The table lists the degree of spin polarisation near the Fermi level and volume per atom of 7 elemental crystals. All values were calculated with AM05 in Quantum ESPRESSO 7.5.

<table>
<tr><th>crystal</th><th>structure</th><th>degree of spin polarisation (%)</th><th>volume per atom (Å³)</th></tr>
<tr><td>Ir</td><td>bcc</td><td>7.66</td><td>14.466</td></tr>
<tr><td>Fe</td><td>bcc</td><td>47.67</td><td>10.780</td></tr>
<tr><td>Co</td><td>hcp</td><td>62.56</td><td>10.302</td></tr>
<tr><td>Ni</td><td>bcc</td><td>68.82</td><td>10.390</td></tr>
<tr><td>Ni</td><td>I4/mmm</td><td>70.93</td><td>10.417</td></tr>
<tr><td>Co</td><td>fcc</td><td>72.83</td><td>10.344</td></tr>
<tr><td>Ni</td><td>fcc</td><td>79.33</td><td>10.300</td></tr>
</table>

The degree of spin polarisation near the Fermi level ranges from 7.66 % for Ir to 79.33 % for Ni (fcc). The volume per atom and the degree of spin polarisation near the Fermi level tend to move in opposite directions. There may be exceptions. Not every pair follows the trend. For Ni (I4/mmm), the volume per atom is 10.417 Å³ and the degree of spin polarisation near the Fermi level is 70.93 %. For Co (hcp), they are 10.302 Å³ and 62.56 %. So Ni (I4/mmm) has the larger volume per atom but the higher degree of spin polarisation near the Fermi level. The mean degree of spin polarisation near the Fermi level is 73.03 % for the 3 crystals that contain nickel. It is 47.68 % for the others.